## Table: maximum shift of a host atom and defect formation energy for point defects in crystals that contain boron

All values below come from PET-OMat-S calculations in UPET and give the maximum shift of a host atom and defect formation energy of 14 point defects in crystals that contain boron.

```
crystal,crystal structure,defect,max. shift of a host atom (Å),defect formation energy (eV)
HfTiBN,R3m,"Ti vacancy, cell of 27 atoms",0.91,4.4
Li3BS3,Pnma,"S vacancy (site 2 of 2), cell of 27 atoms",0.51,3.8
AlInBN3,Cm,"In-on-Al antisite (site 1 of 2), cell of 36 atoms",0.31,3.8
Al5B2P7,Imm2,"P vacancy (next to 2 B), cell of 27 atoms",0.50,3.8
Ru3OsB8,Amm2,"Ru vacancy (site 2 of 2), cell of 35 atoms",0.12,3.7
Al3B3AsP5,Pmm2,"As interstitial, cell of 25 atoms",1.57,3.3
B2PN,R3m,"P-on-B antisite (next to 3 N and 1 P), cell of 28 atoms",0.38,2.5
MgAl3B8,Pmmm,"B vacancy (site 3 of 3), cell of 47 atoms",0.14,2.4
B4SbP3,P-43m,"P-on-B antisite, cell of 32 atoms",0.24,2.2
GaBAsP,R3m,"B-on-As antisite, −1.2% biaxial strain in the (0001) plane, cell of 28 atoms",0.41,2.1
Ni2B,I4/mcm,"Ni vacancy, cell of 23 atoms",0.14,1.5
MoB2,P6_3/mmc,"B vacancy (site 3 of 3), cell of 47 atoms",0.08,0.9
Co23B6,Fm-3m,"B interstitial, cell of 30 atoms",0.03,0.8
Mn2Co21B6,Fm-3m,"Mn-on-Co antisite (12-fold site), cell of 29 atoms",0.02,-0.1
```

The maximum shift of a host atom ranges from 0.02 Å for the Mn-on-Co antisite in Mn2Co21B6 to 1.57 Å for the As interstitial in Al3B3AsP5. A higher defect formation energy mostly goes with a larger maximum shift of a host atom. Exceptions exist, among them the Ru vacancy in Ru3OsB8 and the B-on-As antisite in GaBAsP. The defect formation energy of the Ru vacancy in Ru3OsB8 is higher (3.7 eV versus 2.1 eV), while its maximum shift of a host atom is smaller (0.12 Å versus 0.41 Å). Splitting the table gives a mean maximum shift of a host atom of 0.62 Å for the 5 crystals that contain phosphorus and 0.25 Å for the rest.

The energies describe neutral defects, with atoms exchanged against the pure elements.